### Crystals of space group P6/mmm: computed density and volume per atom

For 8 crystals of space group P6/mmm, density and volume per atom were calculated with PBE in VASP. The table sums up what came out. The average atomic mass needs no calculation of this kind, since the formula fixes it.

| crystal | density (g/cm³) | volume per atom (Å³) | mean atomic mass (u) |
|---|---|---|---|
| TaPb2 | 13.12 | 25.1 | 198.45 |
| NaHf3NbBi3 | 10.18 | 26.1 | 159.79 |
| NbW2 | 14.79 | 17.2 | 153.53 |
| TaRu2 | 12.78 | 16.6 | 127.70 |
| ScSn3Se | 4.77 | 33.4 | 96.01 |
| CsAs2 | 4.50 | 34.8 | 94.25 |
| Rb2N3Cl | 3.64 | 18.9 | 41.40 |
| Ti4B | 4.00 | 16.8 | 40.46 |

We could not find any clear link between density and volume per atom in these results. Density follows directly from two numbers, the mean atomic mass and the volume per atom. Mass in u divided by volume in Å³, times 1.6605, gives g/cm³. For volume per atom, the range runs from 16.6 Å³ for TaRu2 up to 34.8 Å³ for CsAs2.